Values of Fermi velocities in crystals of space group R-3m that contain carbon

The table lists the Fermi velocities of 17 crystals of space group R-3m that contain carbon, calculated with PBE in FLEUR MaX-R8.1. The geometries used here come from an earlier relaxation with PBEsol. Mean atomic masses in the table follow from the formulas and are not outputs of the calculations.

| crystal | mean Fermi velocity (×10⁵ m/s) | mean atomic mass (u) |
|---|---|---|
| Hf2CN | 9.1 | 96 |
| Zr2CN | 8.2 | 52 |
| TiTaC2 | 6.8 | 63 |
| CrMoC2 | 3.8 | 43 |
| VWC2 | 5.7 | 65 |
| ZrTaC2 | 7.2 | 74 |
| HfNbC2 | 6.4 | 74 |
| Ti2CO | 4.8 | 31 |
| ScNbC2 | 5.4 | 40 |
| NbWC2 | 7.1 | 75 |
| ZrAlC2 | 4.4 | 36 |
| La2CF | 5.6 | 77 |
| TiMoC2 | 5.3 | 42 |
| HfTaC2 | 7.5 | 96 |
| ZrWC2 | 6.0 | 75 |
| Nb2CO | 7.3 | 53 |
| ZrVC2 | 4.0 | 42 |

Of all entries, the highest Fermi velocity belongs to Hf2CN (9.1 ×10⁵ m/s) and the lowest Fermi velocity to CrMoC2 (3.8 ×10⁵ m/s). In most pairs of crystals, the one whose Fermi velocity is higher also has the higher mean atomic mass. Take Zr2CN and La2CF. The Fermi velocity of Zr2CN is higher, 8.2 ×10⁵ m/s against 5.6 ×10⁵ m/s, but its mean atomic mass, 52 u, is lower than that of La2CF, 77 u.